Mean nearest-neighbour distance, layer spacing and effective electron mass for sheets that contain tungsten

For each of 10 sheets that contain tungsten, the file records the mean nearest-neighbour distance, layer spacing and effective electron mass as calculated with PBE+D3(BJ) using VASP.

\begin{tabular}{lrrrr}
\hline
crystal & form & mean nearest-neighbour distance (Å) & layer spacing (Å) & electron mass (mₑ) \\
\hline
WMoO4 & 2 layers & 2.04 & 5.0307 & 0.43 \\
Cu2WSe2S2 & 2 layers & 2.30 & 5.1309 & 1.32 \\
WMo3S8 & 2 layers & 2.40 & 6.0346 & 0.90 \\
WMo2S6 & 2 layers & 2.40 & 6.0400 & 0.44 \\
W3MoTeS7 & 2 layers & 2.43 & 6.2638 & 0.47 \\
WSeS & 4 layers & 2.45 & 6.2310 & 0.54 \\
W4Se7S & 2 layers & 2.49 & 6.3786 & 0.67 \\
WTeS & 3 layers & 2.52 & 6.4224 & 0.69 \\
WMoSe4 & 2 layers & 2.53 & 6.3829 & 0.69 \\
WTeSe & 3 layers & 2.61 & 6.6229 & 0.51 \\
\hline
\end{tabular}

As a rule, though not without exception, a larger layer spacing is accompanied by a larger mean nearest-neighbour distance in this set. The trend does not hold for W3MoTeS7 and WSeS. Although W3MoTeS7 has the larger layer spacing of the two (6.2638 Å versus 6.2310 Å), its mean nearest-neighbour distance of 2.43 Å is smaller than that of WSeS (2.45 Å). Splitting the table, the 3 crystals that contain tellurium average 6.4364 Å in layer spacing, and the remainder 5.8898 Å. Across the set, layer spacing ranges from 5.0307 Å for WMoO4 to 6.6229 Å for WTeSe.